All 10 crystals of space group Pm-3m in the table were run through GPAW with PBEsol to obtain their shear modulus and elastic constant C44.

| crystal | shear modulus (GPa) | C44 (GPa) |
|---|---|---|
| Sc3InC | 88.9 | 84.74 |
| Nb4C3N | 210.2 | 163.54 |
| Fe3SnC | 151.9 | 128.88 |
| BaB6 | 134.1 | 108.36 |
| Fe4N | 68.4 | 52.19 |
| S | 19.0 | 11.25 |
| Ba4Se3O | 25.3 | 17.87 |
| CdSn3S4 | 28.1 | 16.16 |
| Sc3GaC | 91.1 | 82.46 |
| Sc3PbC | 83.9 | 77.19 |

As a rule, though with exceptions, the elastic constant C44 is higher in crystals whose shear modulus is higher. An exception is CdSn3S4 against Ba4Se3O. Its shear modulus is higher (28.1 GPa against 25.3 GPa), yet its elastic constant C44 is lower (16.16 GPa against 17.87 GPa). Mean elastic constant C44: 107.36 GPa for the 5 crystals that contain carbon, 41.17 GPa for all others. At the top of the range sits Nb4C3N, with an elastic constant C44 of 163.54 GPa. S is at the bottom with 11.25 GPa.